**Computed net spin moment per atom and formation energy for crystals that contain manganese**

For 15 crystals that contain manganese, the net spin moment per atom and formation energy were calculated with PBEsol using VASP. The results are tabulated below.

```
crystal	net moment per atom (μB)	formation energy (eV/atom)
MgMnTe4 (P2_1/c)	0.2	-0.323
LiVMnF6 (P4_2nm)	0.8	-2.686
MnCoSn2 (Imm2)	0.7	-0.101
Cs3Mn2CrF12 (Amm2)	0.6	-2.666
BaMnO3 (P6_3mc)	0.6	-2.348
MnFe2Co2 (Fmmm)	2.0	0.071
Lu3Mn3Ga2Si (P-6)	0.8	-0.374
Mn3Co2Ni7 (Pmmm)	1.1	-0.040
Mn3Zn4Cr (P4/mmm)	1.4	0.173
Mn2PtRuSb2 (Pmn2_1)	1.1	0.014
V2MnCoO7 (C2)	0.7	-1.941
MnFe2NiB2 (Fmm2)	0.9	-0.351
MnSbS2Br (C2/m)	1.0	-0.530
CaMnBiBr (Pmm2)	1.2	-0.484
MnCrCoRh (P4/nmm)	1.7	0.104
```

The net spin moment per atom was largest for MnFe2Co2, with 2.0 μB, and smallest for MgMnTe4, with 0.2 μB. Crystals with a higher formation energy mostly had a larger net spin moment per atom as well. MgMnTe4 and LiVMnF6 went against this tendency. MgMnTe4 had the higher formation energy (−0.323 eV/atom against −2.686 eV/atom), yet its net spin moment per atom (0.2 μB) was smaller than that of LiVMnF6 (0.8 μB).